Computed band gap and surface energy of films with (11-20) faces

The values of band gap and surface energy in the table come from r2SCAN calculations in the unnamed code on 10 films with (11-20) faces.

| crystal | crystal structure | film | band gap (eV) | surface energy (J/m²) |
|---|---|---|---|---|
| ScInS2(11-20) | P6_3/mmc | 5.5 Å | 1.2 | 0.68 |
| GaInBiAs(11-20) | R3m | 6.6 Å | 0.4 | 0.49 |
| HgZnTe2(11-20) | R3m | 8.9 Å | 1.4 | 0.19 |
| K2PtC2(11-20) | P-3m1 | 10.4 Å | 0.8 | 0.40 |
| WO3(11-20) | P6/mmm | 8.7 Å | 1.0 | 1.35 |
| ZrV2CN2(11-20) | P3m1 | 9.1 Å | 0.0 | 2.16 |
| Hf3N2(11-20) | R-3m | 11.2 Å | 0.0 | 2.66 |
| Ta2N(11-20) | P-31m | 5.3 Å | 0.0 | 3.34 |
| Al3Cu2(11-20) | P-3m1 | 8.2 Å | 0.0 | 1.10 |
| HgGeS(11-20) | P3m1 | 8.9 Å | 0.9 | 0.21 |

Of all entries, Ta2N(11-20) has the highest surface energy, at 3.34 J/m², and HgZnTe2(11-20) has the lowest, at 0.19 J/m². Crystals with a larger band gap mostly have a lower surface energy.

WO3(11-20) and GaInBiAs(11-20) run against this tendency: WO3(11-20) has the larger band gap of the two (1.0 eV against 0.4 eV), yet its surface energy, 1.35 J/m², is higher than that of GaInBiAs(11-20), 0.49 J/m². The tendency also fails for ScInS2(11-20) and K2PtC2(11-20). Here ScInS2(11-20) reaches 1.2 eV in band gap against 0.8 eV for K2PtC2(11-20), so its band gap is larger, yet its surface energy is higher, with 0.68 J/m² against 0.40 J/m². For the 3 crystals that contain nitrogen, the mean surface energy is 2.72 J/m², while the remaining crystals average 0.63 J/m².